### Comparing crystals of space group Imma by bulk modulus, mean nearest-neighbour distance and density

The table brings together 9 crystals of space group Imma and their bulk modulus, mean nearest-neighbour distance and density, every figure the result of a calculation with PET-OMat-S, run in UPET.

<table>
<tr><th>crystal</th><th>bulk modulus (GPa)</th><th>mean nearest-neighbour distance (Å)</th><th>density (g/cm³)</th></tr>
<tr><td>WSnS4</td><td>32.4</td><td>2.451</td><td>5.03</td></tr>
<tr><td>HfZnCd</td><td>99.3</td><td>2.845</td><td>10.41</td></tr>
<tr><td>ZnSiH6</td><td>24.8</td><td>1.620</td><td>1.71</td></tr>
<tr><td>ZnSnH6</td><td>23.6</td><td>1.828</td><td>2.65</td></tr>
<tr><td>ZnGeH6</td><td>27.0</td><td>1.687</td><td>2.33</td></tr>
<tr><td>LuFePt</td><td>117.8</td><td>2.693</td><td>14.06</td></tr>
<tr><td>CoIrW</td><td>284.6</td><td>2.540</td><td>17.44</td></tr>
<tr><td>Li2ZrTi</td><td>29.6</td><td>2.917</td><td>3.13</td></tr>
<tr><td>CeCrRu</td><td>125.2</td><td>2.604</td><td>9.42</td></tr>
</table>

Where the bulk modulus is higher, the density is usually higher as well. One pair that breaks the pattern is ZnSiH6 and ZnSnH6. Although ZnSiH6 has a higher bulk modulus (24.8 GPa, compared with 23.6 GPa for ZnSnH6), its density is lower (1.71 g/cm³, compared with 2.65 g/cm³).

Going down the group in ZnSiH6 24.8 GPa, ZnGeH6 27.0 GPa, ZnSnH6 23.6 GPa, the bulk modulus does not simply rise or fall. For bulk modulus, CoIrW sits at the upper end of the table with 284.6 GPa and ZnSnH6 at the lower end with 23.6 GPa. Among the 3 crystals that contain hydrogen, the mean bulk modulus comes to 25.1 GPa, whereas the other crystals average 114.8 GPa.